**Table: gap between filled and empty levels and maximum atomic spin moment of point defects in crystals that contain oxygen**

Below are the gap between filled and empty levels and maximum atomic spin moment of 13 point defects in crystals that contain oxygen. All values come from PBEsol calculations run in VASP. All structures had previously been relaxed with PBE.

| crystal | crystal structure | defect | gap between filled and empty levels (eV) | max. spin moment of an atom (μB) |
|---|---|---|---|---|
| Si3GeO8 | Cmmm | 6.25% N | 0.8 | 0.55 |
| Sr2Ta2O7 | Fd-3m | Sr vacancy, cell of 43 atoms | 0.0 | 0.51 |
| SnO2 | P3_121 | 16.7% Ga | 0.7 | 0.40 |
| GeO2 | P4_2/mnm | P-doped, cell of 24 atoms | 0.0 | 0.38 |
| Li6MoGeO8 | P2 | 12.5% F | 0.6 | 0.77 |
| AlIn3O6 | R3 | In vacancy (site 3 of 3), cell of 39 atoms | 0.0 | 0.36 |
| Sc2GaInO6 | Cm | F-doped, cell of 30 atoms | 0.0 | 0.34 |
| Na2SeO4 | Fddd | Na interstitial, cell of 29 atoms | 0.4 | 0.27 |
| Cs2BiSbO4 | C2 | 25% N | 0.0 | 0.26 |
| W3MoO12 | P4 | 4.17% N | 0.0 | 0.41 |
| Li2PdO2 | Immm | F-doped, cell of 45 atoms | 0.1 | 0.29 |
| GeSnO4 | Cmmm | F interstitial, cell of 25 atoms | 0.9 | 0.58 |
| Si2N2O | Cmc2_1 | S-doped, cell of 30 atoms | 0.8 | 0.24 |

- Li6MoGeO8 with 12.5% F shows the largest maximum atomic spin moment in the table (0.77 μB). The smallest maximum atomic spin moment belongs to S-doped Si2N2O (0.24 μB).
- Sorting by maximum atomic spin moment does not produce any recognizable order in the gap between filled and empty levels.
- A mean maximum atomic spin moment of 0.57 μB is found for the 4 crystals that contain germanium. The other crystals average 0.34 μB.